### Density, volume per atom and formation energy across crystals of four elements

For 9 crystals of four elements, I give the density, volume per atom and formation energy below. These are calculated values, obtained with r2SCAN as implemented in VASP 6.6.1. Mean atomic masses come from the chemical formulas and are not part of the computed results. Caveat: calculations of this kind say nothing about whether all of these crystals can be made, and some have only been described on paper.

| crystal | density (g/cm³) | volume per atom (Å³) | mean atomic mass (u) | formation energy (eV/atom) |
|---|---|---|---|---|
| KAgSiF6 (F-43m) | 3.459 | 15.415 | 32.12 | -2.8979 |
| CaNbVO6 (P-1) | 3.974 | 12.994 | 31.10 | -2.9963 |
| CaTiMoO6 (P312) | 4.089 | 12.630 | 31.10 | -2.8896 |
| LaY2AlO6 (Cmc2_1) | 5.280 | 13.829 | 43.97 | -3.7609 |
| NbAg2AsO6 (R32) | 5.497 | 14.486 | 47.96 | -1.1307 |
| Zr4Ag4Si3Ge5 (I4mm) | 7.300 | 17.683 | 77.74 | -0.3664 |
| Nb2W2As3P5 (Cm) | 7.960 | 16.221 | 77.76 | -0.4611 |
| InAg9AuBi (Amm2) | 11.004 | 18.758 | 124.30 | 0.0060 |
| NbCrW2N4 (P3m1) | 11.973 | 9.858 | 71.08 | -0.5745 |

Of all entries, InAg9AuBi shows the largest volume per atom, 18.758 Å³. At the other end is NbCrW2N4, with 9.858 Å³. I see a tendency for a higher mean atomic mass to go with a larger volume per atom. It is not without exceptions. Compare NbCrW2N4 with KAgSiF6: NbCrW2N4 has the higher mean atomic mass (71.08 u versus 32.12 u), but a volume per atom (9.858 Å³) that is smaller than that of KAgSiF6 (15.415 Å³). The 4 crystals that contain silver have a mean volume per atom of 16.585 Å³. The others average 13.106 Å³.